### Calculated mean nearest-neighbour distance and lattice parameter c for crystals of the NiAs type

For 14 crystals of the NiAs type, the mean nearest-neighbour distance and lattice parameter c were computed at the PET-MAD-S 1.6 level with UPET. The values are given in the table.

```
crystal,mean nearest-neighbour distance (Å),c (Å)
SnPb,3.19,7.493
HgTe,3.07,7.397
CdTe,3.06,7.147
BiAs,3.02,7.373
ZnTe,2.88,6.653
PdBi,2.85,5.683
PtPb,2.81,5.523
TiTe,2.79,7.211
BaO,2.74,6.613
GaS,2.62,6.434
TiSe,2.60,6.721
GaP,2.57,6.048
HfC,2.37,5.769
InN,2.35,5.646
```

The data showed a general tendency for the lattice parameter c to be larger where the mean nearest-neighbour distance was larger. The comparison of PdBi with TiSe ran counter to this: a mean nearest-neighbour distance of 2.85 Å against 2.60 Å came with a lattice parameter c of 5.683 Å against 6.721 Å, so the lattice parameter c of PdBi was smaller. PtPb and GaP also departed from the trend. Although the mean nearest-neighbour distance of PtPb (2.81 Å) was larger than that of GaP (2.57 Å), the lattice parameter c of PtPb was smaller, at 5.523 Å compared with 6.048 Å.